Calculated band gap and effective electron mass of crystals of four elements

The table lists band gap and effective electron mass for 9 crystals of four elements, calculated with MS-PBEl in VASP.

```
crystal     structure  band gap (eV)  electron mass (mₑ)
SrMoTeO6         P312           1.22                2.17
Sr2CuAuO4        C2/m           1.44                1.60
Sc2TaNbO8        Immm           2.52                0.97
NaSr2AuO4      P4/mmm           1.87                0.66
Li3Al2GaO6         Cm           1.84                0.41
AgGeBO4           I-4           1.98                0.39
AgSnBO4           I-4           0.81                0.32
CaAlAsO        P6_3mc           2.47                0.32
CaGaAsO        P6_3mc           1.72                0.12
```

The effective electron mass and the band gap show no clear relation in this table. The largest effective electron mass belongs to SrMoTeO6 (2.17 mₑ), the smallest to CaGaAsO (0.12 mₑ). For the 3 entries that contain strontium, the mean effective electron mass comes to 1.48 mₑ, compared with 0.42 mₑ for the rest.